## Exercise: elastic constant C11, shear modulus, minimum optical phonon frequency and elastic constant C12 across crystals that contain boron

Here 8 crystals that contain boron are compared by their elastic constant C11, shear modulus, minimum optical phonon frequency and elastic constant C12, each value calculated with LDA as implemented in CP2K 2026.2.

| crystal | C11 (GPa) | shear modulus (GPa) | min. optical phonon at Γ (cm⁻¹) | C12 (GPa) |
|---|---|---|---|---|
| AlB2AsP2 (I-4m2) | 264 | 95 | 149.4 | 29.93 |
| AlBAs2 (R3m) | 174 | 64 | 89.4 | 42.48 |
| B3PN2 (I-4m2) | 637 | 266 | 361.1 | 48.11 |
| InBAsP (P3m1) | 138 | 49 | 64.7 | 49.69 |
| B3SbAsP (P3m1) | 308 | 122 | 108.6 | 54.95 |
| B2PN (P3m1) | 491 | 204 | 278.6 | 88.53 |
| BN (R3m) | 911 | 98 | 750.3 | 205.10 |
| B4PN3 (P-6m2) | 644 | 66 | -489.8 | 208.02 |

Shear modulus and minimum optical phonon frequency tend to move together here, a higher shear modulus mostly coming with a higher minimum optical phonon frequency. Against the tendency, B2PN combines a higher shear modulus than BN (204 GPa against 98 GPa) with a minimum optical phonon frequency that is lower (278.6 cm⁻¹ against 750.3 cm⁻¹). Of all entries, BN shows the highest minimum optical phonon frequency (750.3 cm⁻¹), while B4PN3 shows the lowest (-489.8 cm⁻¹). As usual, imaginary phonon frequencies appear in the table with a negative sign. Where one occurs, the structure is not stable in this form. Keep in mind that some of these crystals exist only on paper, and calculations like these do not tell us whether all of them can be made.